Results for crystals of space group P4/m: band gap, density and lattice parameter a

For 9 crystals of space group P4/m, the table gives the band gap, density and lattice parameter a as calculated with PBE in SIESTA. The mean atomic mass is not a result of the calculations but follows directly from the formula.

```
crystal      band gap (eV)  mean atomic mass (u)  density (g/cm³)   a (Å)
Li5LaSi4              0.00                    29             2.68  7.6975
Li2SnPbI6             1.13                   110             4.08  8.5513
Na2SnPbI6             1.11                   113             4.13  8.5721
Tl2SnPbI6             1.09                   150             5.34  8.5836
Li2TaNbO6             1.91                    38             5.52  5.4087
Na2TaNbO6             1.82                    42             5.62  5.5485
Sr4Zr3HfO12           3.66                    50             5.84  5.8037
Sr4ZrHf3O12           3.88                    58             6.93  5.7904
TaNbAg2O6             1.31                    59             7.76  5.5966
```

On the whole, a higher mean atomic mass goes with a larger lattice parameter a. Compare TaNbAg2O6 and Li5LaSi4: the first has the higher mean atomic mass, 59 u against 29 u, but its lattice parameter a is smaller, 5.5966 Å against 7.6975 Å. Measured band gaps usually exceed those calculated with PBE.